### Calculated substitution energy and change in volume per atom for point defects in crystals that contain germanium

The table lists the substitution energy and change in volume per atom of 10 point defects in crystals that contain germanium, calculated with r2SCAN in VASP.

| crystal | crystal structure | defect | substitution energy (eV) | change in volume (%) |
|---|---|---|---|---|
| Si4GeSn | P3m1 | As-doped, cell of 36 atoms | 0.1 | −1.31 |
| SiGe3 | P-6m2 | P-doped, cell of 32 atoms | 0.4 | −0.59 |
| Si5Ge7 | R3 | P-doped, cell of 24 atoms | 0.5 | −0.08 |
| Si3Ge5 | Pmm2 | Ga-doped, cell of 32 atoms | 0.1 | −0.02 |
| Si2GeN4 | Imma | O-doped, cell of 28 atoms | −0.4 | 1.05 |
| Si7Ge | P3m1 | Sb-doped, cell of 32 atoms | 1.2 | 1.33 |
| WGe2 | I4/mmm | Sn-doped, cell of 27 atoms | 1.0 | 1.72 |
| Hf2Ge | I4/mcm | Sb-doped, cell of 24 atoms | 0.9 | 1.79 |
| YAl2Ge2 | P-3m1 | Sb-doped, cell of 30 atoms | 0.8 | 2.29 |
| PdIrGe | P4/nmm | Pb-doped, cell of 24 atoms | 1.6 | 2.54 |

A higher substitution energy tends to come with a larger change in volume per atom. P-doped SiGe3 and O-doped Si2GeN4 go against this. P-doped SiGe3 has the higher substitution energy (0.4 eV against −0.4 eV), yet its change in volume per atom, −0.59 %, is smaller than that of O-doped Si2GeN4, 1.05 %. The tendency likewise fails for Sb-doped Si7Ge and Sb-doped YAl2Ge2. With 1.2 eV against 0.8 eV, Sb-doped Si7Ge has the higher substitution energy, while its change in volume per atom (1.33 %) is smaller than that of Sb-doped YAl2Ge2 (2.29 %). The energies refer to neutral defects and to atoms taken from or returned to the pure elements.